# Computed maximum shift of a host atom and maximum atomic spin moment across point defects in crystals that contain iron

Below are the calculated maximum shift of a host atom and maximum atomic spin moment of 10 point defects in crystals that contain iron. All values were obtained with PBEsol in VASP.

```
crystal    crystal structure                                      defect  max. shift of a host atom (Å)  max. spin moment of an atom (μB)
Al2Fe                 I4/mmm            H interstitial, cell of 28 atoms                            0.2                              0.16
FeCo2NiB4               Amm2            N interstitial, cell of 25 atoms                            0.2                              0.93
TaFe2            cubic Laves         Ta-on-Fe antisite, cell of 24 atoms                            0.1                              1.05
Fe2B                  I4/mcm                 B vacancy, cell of 23 atoms                            0.0                              1.85
Fe3Co3O8                R-3m  Co vacancy (6-fold site), cell of 27 atoms                            0.2                              2.30
Fe3Sn               P6_3/mmc                Sn vacancy, cell of 23 atoms                            0.1                              2.37
FeNi                 WC type         Ni-on-Fe antisite, cell of 36 atoms                            0.0                              2.47
FeCo2Si              Heusler         Si-on-Fe antisite, cell of 32 atoms                            0.0                              2.71
FeNi3             Cu3Au type         Fe-on-Ni antisite, cell of 32 atoms                            0.0                              2.82
FePd               NiAs type                Pd vacancy, cell of 35 atoms                            0.0                              2.88
```

The maximum shift of a host atom is mostly smaller where the maximum atomic spin moment is larger, though not in every case. The tendency does not hold for the Co vacancy in Fe3Co3O8 and the Ta-on-Fe antisite in TaFe2. Although the Co vacancy in Fe3Co3O8 has the larger maximum atomic spin moment, 2.30 μB compared with 1.05 μB, its maximum shift of a host atom of 0.2 Å is larger than the 0.1 Å of the Ta-on-Fe antisite in TaFe2. At 2.88 μB, the maximum atomic spin moment of the Pd vacancy in FePd is the largest in the set. That of the H interstitial in Al2Fe, 0.16 μB, is the smallest.